### Density of states near the Fermi level and work function of films that contain copper

The table below lists density of states near the Fermi level and work function for 13 films that contain copper. All values are calculated, using PBEsol in GPAW.

```
crystal             crystal structure                     film  DOS within 0.2 eV of the Fermi level (states/eV per atom)  work function (eV)
CoCuSn(11-20)                P6_3/mmc                    6.4 Å                                                      1.153                 4.6
MgCuO2(100)                    Pmn2_1                    9.9 Å                                                      0.571                 5.0
CuAsS(001)                       Pnma                   10.7 Å                                                      0.429                 4.9
CoCuSbAs(11-20)                  P3m1                    5.7 Å                                                      0.772                 4.7
MgCuBi(110)              half-Heusler                    6.7 Å                                                      0.326                 4.2
Zn3Ga3CuAu2(10-10)                  –  12 Å, Cu at the surface                                                      0.379                 4.6
Ti2CuAu(110)                     P4mm                    4.5 Å                                                      1.188                 4.4
MgAl2Cu(001)                     Cmcm                    3.6 Å                                                      0.805                 4.2
AlCu(11-20)                      R-3m                    9.6 Å                                                      0.374                 4.4
ZrCuSiP(100)                   P4/nmm                    7.1 Å                                                      0.494                 4.7
TiCuRuW(110)                     P4mm                    6.6 Å                                                      1.027                 4.8
AlCuAg(100)                      C2/m                   19.7 Å                                                      0.307                 4.6
AlInCu3(001)                        –   8 Å, In at the surface                                                      0.425                 4.3
```

I looked for a relation between work function and density of states near the Fermi level. In this table there isn't a clear one. AlCuAg(100) has the lowest density of states near the Fermi level here, 0.307 states/eV per atom. At the other end is Ti2CuAu(110), with 1.188 states/eV per atom.